# Results for crystals of space group P3m1: density, volume per atom and formation energy

Calculated quantities: density, volume per atom and formation energy. Set: 17 crystals of space group P3m1. Method: PBE. Program: the unnamed code. Mean atomic mass is listed for reference. It is determined by the formula and not by the calculations. Calculated densities with PBE are usually slightly too low, because the volumes are slightly larger than measured. The calculations leave open whether every crystal here can be made. Several may exist only on paper.

| crystal | density (g/cm³) | mean atomic mass (u) | volume per atom (Å³) | formation energy (eV/atom) |
|---|---|---|---|---|
| Au3PtSn2Bi2 | 12.18 | 180.17 | 24.56 | -0.1839 |
| ZnHg2Pb3Te6 | 6.33 | 154.48 | 40.54 | -0.2254 |
| Cu2Au4Pd3Sb3 | 10.51 | 133.29 | 21.05 | 0.0776 |
| Zn4Hg4SeS7 | 5.95 | 85.45 | 23.84 | -0.4362 |
| Ge11Pb | 5.50 | 83.84 | 25.31 | 0.0918 |
| In4SbN3 | 6.33 | 77.88 | 20.42 | 0.1992 |
| AlGaInAs3 | 4.73 | 72.72 | 25.53 | -0.3352 |
| LaErO3 | 7.78 | 70.83 | 15.13 | -3.3180 |
| AlGaSbP | 4.13 | 62.36 | 25.08 | -0.2844 |
| AlWN2 | 10.16 | 59.71 | 9.76 | -0.3609 |
| SrCeO3 | 5.84 | 55.15 | 15.67 | -3.0926 |
| Ga2InN3 | 6.23 | 49.38 | 13.16 | -0.1825 |
| BSbP2 | 4.00 | 48.63 | 20.18 | 0.2136 |
| Ga5InN6 | 6.09 | 45.62 | 12.44 | -0.3073 |
| YAlGaN3 | 5.74 | 37.94 | 10.98 | -0.7609 |
| TiSi3SnC3 | 4.22 | 35.86 | 14.12 | 0.3374 |
| NbSi4C5 | 3.90 | 26.53 | 11.29 | -0.0828 |

Crystals with a higher mean atomic mass mostly have a larger volume per atom as well. Compare AlWN2 (mean atomic mass 59.71 u, volume per atom 9.76 Å³) with TiSi3SnC3 (mean atomic mass 35.86 u, volume per atom 14.12 Å³). Here the crystal with the higher mean atomic mass has the smaller volume per atom. Mean volume per atom: 13.35 Å³ for the 5 crystals that contain nitrogen, 21.86 Å³ for the remaining crystals.